The table below lists the calculated density of states near the Fermi level and work function of 10 films with (11-20) faces. All values were obtained with PBE in Quantum ESPRESSO.

```json
[
  {"crystal": "Rh(11-20)", "crystal structure": "hcp", "film": "9.5 Å", "DOS within 0.2 eV of the Fermi level (states/eV per atom)": 1.9, "work function (eV)": 4.716},
  {"crystal": "NiPt(11-20)", "crystal structure": "WC type", "film": "9.5 Å", "DOS within 0.2 eV of the Fermi level (states/eV per atom)": 1.6, "work function (eV)": 4.939},
  {"crystal": "TaN(11-20)", "crystal structure": "WC type", "film": "4.4 Å", "DOS within 0.2 eV of the Fermi level (states/eV per atom)": 1.1, "work function (eV)": 4.179},
  {"crystal": "PdSe(11-20)", "crystal structure": "NiAs type", "film": "3.9 Å", "DOS within 0.2 eV of the Fermi level (states/eV per atom)": 1.0, "work function (eV)": 4.716},
  {"crystal": "CoSi2(11-20)", "crystal structure": "CdI2 type", "film": "5.6 Å", "DOS within 0.2 eV of the Fermi level (states/eV per atom)": 0.8, "work function (eV)": 4.676},
  {"crystal": "HfMoCN(11-20)", "crystal structure": "P3m1", "film": "4.5 Å", "DOS within 0.2 eV of the Fermi level (states/eV per atom)": 0.8, "work function (eV)": 3.849},
  {"crystal": "TiNbC(11-20)", "crystal structure": "P3m1", "film": "4.6 Å", "DOS within 0.2 eV of the Fermi level (states/eV per atom)": 0.7, "work function (eV)": 3.482},
  {"crystal": "InHg(11-20)", "crystal structure": "R-3m", "film": "11.1 Å", "DOS within 0.2 eV of the Fermi level (states/eV per atom)": 0.5, "work function (eV)": 3.813},
  {"crystal": "TiVC2(11-20)", "crystal structure": "R-3m", "film": "6.0 Å", "DOS within 0.2 eV of the Fermi level (states/eV per atom)": 0.5, "work function (eV)": 4.027},
  {"crystal": "Li2CdSiGe2(11-20)", "crystal structure": "R3m", "film": "6.5 Å", "DOS within 0.2 eV of the Fermi level (states/eV per atom)": 0.4, "work function (eV)": 3.986}
]
```

The density of states near the Fermi level ranges from 0.4 states/eV per atom for Li2CdSiGe2(11-20) to 1.9 states/eV per atom for Rh(11-20). When the crystals are compared pairwise, the one with the larger work function mostly has the higher density of states near the Fermi level too.

An exception is found in Li2CdSiGe2(11-20) and TiNbC(11-20). The work function is 3.986 eV for Li2CdSiGe2(11-20) and 3.482 eV for TiNbC(11-20), so Li2CdSiGe2(11-20) has the larger work function, while its density of states near the Fermi level, 0.4 states/eV per atom, is lower than that of TiNbC(11-20), 0.7 states/eV per atom. A further exception appears for TiVC2(11-20) and HfMoCN(11-20). Here TiVC2(11-20) has a larger work function, 4.027 eV compared with 3.849 eV, but a density of states near the Fermi level that is lower, 0.5 states/eV per atom compared with 0.8 states/eV per atom. Rh(11-20) and CoSi2(11-20) have nearly the same work function (4.716 eV and 4.676 eV), but their density of states near the Fermi level differs clearly: 1.9 states/eV per atom against 0.8 states/eV per atom.